Crystals that contain sodium: band gaps

Using VASP with mBJ, we calculated the band gaps of 12 crystals that contain sodium. The table summarises these values. Before these calculations, the structures were relaxed with a different method, PBE. The mean atomic mass is simply worked out from the formula, so it is not a result of the calculations.

```
crystal     structure  mean atomic mass (u)  band gap (eV)
NaLiGe2          C2/c                 43.80           0.51
NaLiSi2          C2/c                 21.52           0.78
Na2Bi2SeS3       Imm2                 79.89           1.21
Na2CuAgO4        Amm2                 35.17           1.92
NaBiO2           C2/c                 65.99           2.01
Na2TaNbO6      P4/mmm                 41.58           2.49
NaInO2           R-3m                 42.45           3.79
NaLaZr2O6       I-42m                 44.03           4.05
NaLiTa2O6          R3                 48.78           4.60
NaNO3            R-3c                 17.00           5.23
CsNaF2           R-3m                 48.47           7.29
RbNaMg2F6      P4/mmm                 27.11          10.47
```

Knowing the band gap of a crystal here tells us little about its mean atomic mass. For the band gap, the two extremes are RbNaMg2F6, at 10.47 eV, and NaLiGe2, at 0.51 eV.